Calculated mean nearest-neighbour distance and minimum direct gap of crystals that contain scandium

This table reports calculated mean nearest-neighbour distance and minimum direct gap for 17 crystals that contain scandium. All values come from PBEsol calculations performed in Quantum ESPRESSO.

| crystal | structure | mean nearest-neighbour distance (Å) | minimum direct gap (eV) |
|---|---|---|---|
| Sc2HfGeO7 | Cm | 1.878 | 4.60 |
| YScO3 | R3c | 2.090 | 4.58 |
| YScO3 | R32 | 2.139 | 4.46 |
| Sc2Ti2O7 | C2/m | 1.869 | 3.84 |
| LaScO3 | P6_3/mmc | 2.119 | 3.39 |
| Sc3Ga3WO12 | R3 | 1.930 | 3.38 |
| Y2ScAlO6 | P-6m2 | 2.008 | 3.13 |
| ScBiO3 | Pnma | 2.137 | 2.80 |
| YScO3 | cubic perovskite | 2.148 | 2.35 |
| Sc2TaNbO8 | Immm | 1.991 | 2.31 |
| ScAl2InN4 | Pm | 1.944 | 2.31 |
| ScInN2 | Pmc2_1 | 2.103 | 2.21 |
| YSc3InN5 | R3m | 2.273 | 1.22 |
| Sc3Ga2N5 | Immm | 2.148 | 1.04 |
| YScAlN3 | Imm2 | 2.153 | 1.03 |
| La2ScAlSe6 | Fm-3m | 2.643 | 0.70 |
| YSc2AlN4 | I4/mmm | 2.141 | 0.29 |

With a minimum direct gap of 4.60 eV, Sc2HfGeO7 stands at the top of the set. YSc2AlN4 stands at the bottom, with 0.29 eV. In the majority of cases, the crystals of larger minimum direct gap are those of smaller mean nearest-neighbour distance. YScO3 (R32) and ScAl2InN4 go against this tendency. YScO3 (R32) has the larger minimum direct gap of the two (4.46 eV against 2.31 eV). Yet its mean nearest-neighbour distance is larger: 2.139 Å against 1.944 Å. A further exception concerns YScO3 (R3c) and Sc3Ga3WO12: YScO3 (R3c) has the larger minimum direct gap (4.58 eV against 3.38 eV), yet its mean nearest-neighbour distance is larger than that of Sc3Ga3WO12 (2.090 Å against 1.930 Å). Averaged over the 10 crystals that contain oxygen, the minimum direct gap is 3.48 eV. The remaining crystals average 1.26 eV.